Listed below are 10 point defects in crystals that contain sodium with their change in volume per atom and distance to the site's neighbours, calculated in MACE 0.3.16 at the MACE-MPA-0+D3(BJ) level.

| crystal | crystal structure | defect | change in volume (%) | mean distance to neighbours (Å) |
|---|---|---|---|---|
| K2NaGaAs2 | C2/c | Pb-doped, cell of 24 atoms | 3.8 | 2.82 |
| NaNO3 | R-3c | 12.5% Ge | 3.4 | 1.71 |
| NaCuSe | Cmme | 25% Sb, +0.8% biaxial strain in the (110) plane | 3.1 | 2.58 |
| Na3InP2O8 | C2/m | Sn-doped, cell of 56 atoms | 2.7 | 1.95 |
| Na2PdC2 | P-3m1 | B-doped, cell of 30 atoms | 1.2 | 1.38 |
| Na2WSnO6 | R-3 | Nb-doped, cell of 40 atoms | 0.8 | 2.00 |
| NaNbO3 | R3c | Hf-doped, cell of 30 atoms | 0.7 | 2.00 |
| NaCdSb | Pnma | Ga-doped, cell of 24 atoms | -0.7 | 2.80 |
| Na3ClO | Pm-3m | Li-doped, cell of 40 atoms | -2.0 | 1.92 |
| NaYS2 | R-3m | 25% Cd | -2.8 | 2.79 |

The change in volume per atom ranges from -2.8 % for NaYS2 with 25% Cd to 3.8 % for Pb-doped K2NaGaAs2. Ordering the crystals by distance to the site's neighbours gives no recognisable order in the change in volume per atom. The distance to the site's neighbours of Pb-doped K2NaGaAs2, 2.82 Å, is close to that of NaYS2 with 25% Cd, 2.79 Å. Their changes in volume per atom differ clearly: 3.8 % against -2.8 %.